Computed density of states near the Fermi level and energy above the bulk, sheets that contain sulfur

Given: the density of states near the Fermi level and energy above the bulk of 7 sheets that contain sulfur, as calculated with r2SCAN+D3(BJ)-ATM in the unnamed code.

| crystal | form | DOS within 0.2 eV of the Fermi level (states/eV per atom) | energy above the bulk (J/m²) |
|---|---|---|---|
| ReMoS4 | single layer | 0.53 | 0.3 |
| NbSnS4 | 3 layers | 0.44 | 0.3 |
| TaWS4 | 2 layers | 0.35 | 0.4 |
| TaS2 | single layer | 0.72 | 0.3 |
| VWS4 | single layer | 0.44 | 0.4 |
| Nb2PdSe2S4 | single layer | 0.17 | 0.3 |
| TaSnS4 | single layer | 0.39 | 0.3 |

In this table, energy above the bulk and density of states near the Fermi level show no clear relation.